## Crystals of space group I4/mmm that contain silicon compared by density, maximum zone-centre phonon frequency without LO shift and minimum optical phonon frequency

For 7 crystals of space group I4/mmm that contain silicon, the density, maximum zone-centre phonon frequency without LO shift and minimum optical phonon frequency were calculated with PET-MAD-S 1.6, using UPET. The results are collected in the table that follows.

```
crystal,density (g/cm³),"max. phonon at Γ, no LO shift (cm⁻¹)",min. optical phonon at Γ (cm⁻¹)
LaYSi,5.1,248.72,60.5
SrAg2Si2,5.9,407.62,89.3
LaCu2Si2,6.3,367.10,81.3
LaCo2Si2,6.5,379.83,135.8
YPd2Si2,7.0,449.30,106.1
LuNi2Si2,8.1,392.81,123.9
WSi2,10.0,447.03,274.0
```

As a rule, though not without exceptions, the minimum optical phonon frequency rises with the density. One departure from the rule concerns LaCu2Si2 and SrAg2Si2. Although LaCu2Si2 has the higher density (6.3 g/cm³, compared with 5.9 g/cm³), its minimum optical phonon frequency of 81.3 cm⁻¹ is lower than the 89.3 cm⁻¹ of SrAg2Si2. Separating out the 3 crystals that contain lanthanum gives an average density of 6.0 g/cm³ for this group and 7.8 g/cm³ for all others.